## Distance to the site's neighbours, maximum gap near the Fermi level and change in volume per atom of point defects in crystals that contain lead

Here we have calculated the distance to the site's neighbours, maximum gap near the Fermi level and change in volume per atom for 9 point defects in crystals that contain lead, using PBE as the method and VASP as the program, and collected the results in a table.

| crystal | crystal structure | defect | mean distance to neighbours (Å) | max. gap near the Fermi level (eV) | change in volume (%) |
|---|---|---|---|---|---|
| MgPb2SeS2 | Immm | Al-doped, cell of 30 atoms | 2.587 | 0.22 | -0.9 |
| PbS | rock salt | 6.25% Au | 3.038 | 0.53 | 0.3 |
| CdPbF4 | R-3m | 14.3% Ga | 2.360 | 3.36 | 1.5 |
| NbAlPb2O6 | Pmm2 | 16.7% N | 2.012 | 0.30 | 0.7 |
| PbSe | rock salt | 12.5% Ag | 2.984 | 0.24 | -4.2 |
| ZrTiPb2O6 | P4mm | 8.33% Cl | 2.563 | 2.63 | 12.0 |
| Ba2ZrPbO6 | P4/mmm | Sb-doped, cell of 40 atoms | 2.040 | 0.67 | 0.7 |
| Si2PbN4 | I-42d | Ga-doped, cell of 28 atoms | 1.954 | 0.95 | -3.0 |
| La2PbS4 | I-42d | Sb-doped, cell of 28 atoms | 3.122 | 1.24 | 1.0 |

There is a clear trend between the maximum gap near the Fermi level and the change in volume per atom. On the whole, the crystals with a larger maximum gap near the Fermi level also show a larger change in volume per atom. The comparison of Ga-doped Si2PbN4 with NbAlPb2O6 with 16.7% N goes against the trend. Although Ga-doped Si2PbN4 has the larger maximum gap near the Fermi level of the two, 0.95 eV rather than 0.30 eV, its change in volume per atom is smaller: -3.0 % against 0.7 %. If we sort the table by maximum gap near the Fermi level, CdPbF4 with 14.3% Ga comes out on top with 3.36 eV, and Al-doped MgPb2SeS2 sits at the bottom with 0.22 eV.